Point defects in crystals that contain calcium and their calculated change in volume per atom and distance to the site's neighbours

Calculations with r2SCAN+D3(BJ), carried out in the unnamed plane-wave code, provide the change in volume per atom and distance to the site's neighbours of the 14 point defects in crystals that contain calcium listed in the table below.

```
crystal	crystal structure	defect	change in volume (%)	mean distance to neighbours (Å)
CaTl	CsCl type	12.5% Hf	-3.1	3.138
CaTa4O11	P6_322	V-doped, cell of 32 atoms	-1.3	1.914
Ca3SnO	Pm-3m	Si-doped, cell of 40 atoms	-0.9	3.342
CaCu2O3	Pmmn	F-doped, cell of 48 atoms	-0.1	1.995
Ca2Nb2O7	Fd-3m	Bi-doped, cell of 44 atoms	0.6	2.269
CaCl2	R-3m	Br-doped, cell of 48 atoms	0.6	2.882
CaZnC2O6	R-3	Al-doped, cell of 40 atoms	0.9	1.759
SrCaTi2O6	I-42m	Ba-doped, cell of 40 atoms	1.1	2.784
CaV2O5	Pmmn	12.5% Nb	1.3	1.778
CaTiO3	Pnma	Ta-doped, cell of 40 atoms	1.3	1.971
CaLa2S4	I-42d	I-doped, cell of 28 atoms	2.5	3.254
CaSnO3	R-3	P-doped, cell of 40 atoms	3.1	2.564
CaGe2O5	Pbam	In-doped, cell of 32 atoms	3.9	2.102
Ca2SiO4	I4/mmm	Sb-doped, cell of 35 atoms	7.1	2.029
```

There is no evident relation in this table between the change in volume per atom of a crystal and its distance to the site's neighbours. The distance to the site's neighbours ranges from 1.759 Å for Al-doped CaZnC2O6 to 3.342 Å for Si-doped Ca3SnO. A mean distance to the site's neighbours of 2.228 Å is found for the 11 crystals that contain oxygen, compared with 3.091 Å for the rest of the table.